Films with (11-20) faces that contain nitrogen: surface energy and mean nearest-neighbour distance

For 10 films with (11-20) faces that contain nitrogen, the surface energy and mean nearest-neighbour distance given below were calculated with SevenNet-0, using SevenNet 0.13.0.

| crystal | crystal structure | film | surface energy (J/m²) | mean nearest-neighbour distance (Å) |
|---|---|---|---|---|
| Hf3N2(11-20) | R3m | 9.6 Å | 1.429 | 2.160 |
| NbN(11-20) | WC type | 5.9 Å | 2.140 | 2.129 |
| ZrHf2CN(11-20) | R3m | 6.5 Å | 2.060 | 2.122 |
| GaInAsN(11-20) | P3m1 | 5.6 Å | 0.422 | 2.118 |
| ZrHfTiN3(11-20) | P3m1 | 9.4 Å | 2.226 | 2.116 |
| ZrNbCN(11-20) | R3m | 6.4 Å | 2.126 | 2.105 |
| HfTiNbN3(11-20) | P3m1 | 4.6 Å | 2.173 | 2.081 |
| AlGaPN(11-20) | P3m1 | 5.3 Å | 0.519 | 1.978 |
| TiHgN2(11-20) | P3m1 | 6.9 Å | 0.574 | 1.905 |
| GaAlN2(11-20) | P3m1 | 7.9 Å | 1.914 | 1.871 |

The largest and smallest values of the mean nearest-neighbour distance are those of Hf3N2(11-20) (2.160 Å) and GaAlN2(11-20) (1.871 Å). The values show no systematic dependence of the surface energy on the mean nearest-neighbour distance. GaInAsN(11-20) and ZrHfTiN3(11-20) have nearly the same mean nearest-neighbour distance (2.118 Å and 2.116 Å) but clearly different values of surface energy (0.422 J/m² and 2.226 J/m²).